## Crystals of three elements, electronic permittivity and density

We ran PBEsol calculations in Quantum ESPRESSO 7.5 for 6 crystals of three elements. The table gives the resulting electronic permittivity and density for each of them.

| crystal | structure | electronic relative permittivity | density (g/cm³) |
|---|---|---|---|
| HfNF | half-Heusler | 5.94 | 10.5 |
| Zn3Br4F2 | I4/mmm | 3.64 | 4.3 |
| Na2IF | R-3m | 3.04 | 3.6 |
| K2PtH6 | Fm-3m | 2.90 | 3.6 |
| K2TiCl6 | Fm-3m | 3.57 | 2.5 |
| SiGeO4 | F-43m | 2.18 | 2.4 |

In most cases, the crystal with the higher electronic permittivity also has the higher density. An exception: K2TiCl6 has an electronic permittivity of 3.57 and K2PtH6 one of 2.90, so the electronic permittivity of K2TiCl6 is higher. Even so, the density of K2TiCl6 (2.5 g/cm³) is lower than that of K2PtH6 (3.6 g/cm³). The highest density in the table belongs to HfNF, with 10.5 g/cm³, and the lowest to SiGeO4, with 2.4 g/cm³.